The table below gives the density of states near the Fermi level, work function and mean nearest-neighbour distance of 18 films that contain scandium. I calculated all values with PBEsol in VASP 6.6.1.

<table>
<tr><th>crystal</th><th>crystal structure</th><th>film</th><th>DOS within 0.2 eV of the Fermi level (states/eV per atom)</th><th>work function (eV)</th><th>mean nearest-neighbour distance (Å)</th></tr>
<tr><td>ScBN2(001)</td><td>C2/m</td><td>9.8 Å</td><td>0.132</td><td>4.74</td><td>1.692</td></tr>
<tr><td>ScBi(001)</td><td>rock salt</td><td>9.0 Å</td><td>0.218</td><td>4.08</td><td>2.916</td></tr>
<tr><td>ScTaN2(11-20)</td><td>P6_3/mmc</td><td>7.6 Å</td><td>0.385</td><td>3.57</td><td>2.091</td></tr>
<tr><td>ScMn2Se3(001)</td><td>–</td><td>8 Å, Mn at the surface</td><td>0.390</td><td>4.12</td><td>2.610</td></tr>
<tr><td>ScS(110)</td><td>–</td><td>11 Å, Sc at the surface</td><td>0.467</td><td>3.04</td><td>2.520</td></tr>
<tr><td>ScAlCdAg(110)</td><td>F-43m</td><td>9.4 Å</td><td>0.512</td><td>4.22</td><td>2.834</td></tr>
<tr><td>Mg2ScAg3(110)</td><td>–</td><td>7 Å, Mg at the surface</td><td>0.662</td><td>3.77</td><td>2.819</td></tr>
<tr><td>ScPd3(111)</td><td>Cu3Au type</td><td>9.1 Å</td><td>0.689</td><td>4.55</td><td>2.716</td></tr>
<tr><td>Lu3Sc2Se5(110)</td><td>–</td><td>10 Å, Sc at the surface</td><td>0.710</td><td>3.13</td><td>2.674</td></tr>
<tr><td>Sc2Ni2Sn(100)</td><td>P4/mbm</td><td>7.0 Å</td><td>0.715</td><td>3.51</td><td>2.540</td></tr>
<tr><td>Sc2TaNbGa4(110)</td><td>–</td><td>8 Å, Ta at the surface</td><td>0.756</td><td>3.84</td><td>2.802</td></tr>
<tr><td>ScIn2S3(001)</td><td>–</td><td>8 Å, In at the surface</td><td>0.923</td><td>4.49</td><td>2.613</td></tr>
<tr><td>ScZrGa2(110)</td><td>Pmmm</td><td>4.8 Å</td><td>1.005</td><td>3.93</td><td>2.855</td></tr>
<tr><td>ScZn(110)</td><td>CsCl type</td><td>7.0 Å</td><td>1.066</td><td>4.00</td><td>2.829</td></tr>
<tr><td>La2ScAg3(110)</td><td>–</td><td>7 Å, La at the surface</td><td>1.204</td><td>2.74</td><td>2.889</td></tr>
<tr><td>MgScZr6(111)</td><td>–</td><td>10 Å, Sc at the surface</td><td>1.246</td><td>4.13</td><td>2.985</td></tr>
<tr><td>Sc3Zr3Al2(111)</td><td>–</td><td>10 Å, Zr at the surface</td><td>1.335</td><td>4.09</td><td>2.965</td></tr>
<tr><td>Sc3In(111)</td><td>–</td><td>8 Å, In at the surface</td><td>1.644</td><td>3.81</td><td>3.116</td></tr>
</table>

At 1.644 states/eV per atom, the density of states near the Fermi level of Sc3In(111) is the highest in the set. The lowest density of states near the Fermi level belongs to ScBN2(001), with 0.132 states/eV per atom. The table shows a general trend of higher densities of states near the Fermi level in crystals with larger mean nearest-neighbour distances. Compared with ScIn2S3(001), ScBi(001) has a larger mean nearest-neighbour distance, 2.916 Å against 2.613 Å. Its density of states near the Fermi level, however, is lower: 0.218 states/eV per atom for ScBi(001) and 0.923 states/eV per atom for ScIn2S3(001).